The following table gives density and lattice parameter c for 8 crystals of the NiAs type. These are calculated values, obtained with the unnamed plane-wave code at the HISS level. Mean atomic mass is included for reference. It is set by the formula and is not a calculated quantity.

```
crystal  density (g/cm³)  c (Å)  mean atomic mass (u)
BeSe                5.01  5.515                    44
TiGe                5.68  6.297                    60
NbS                 6.84  6.587                    62
TiSn                6.32  6.628                    83
NbSe                8.25  6.939                    86
TaN                15.56  5.604                    97
HfS                10.45  7.050                   105
NbTe                8.75  7.330                   110
```

A larger lattice parameter c tends to go with a higher mean atomic mass, although not in every case. This does not hold for every pair. NbS has the larger lattice parameter c (6.587 Å against 5.604 Å for TaN), yet its mean atomic mass is lower: 62 u against 97 u.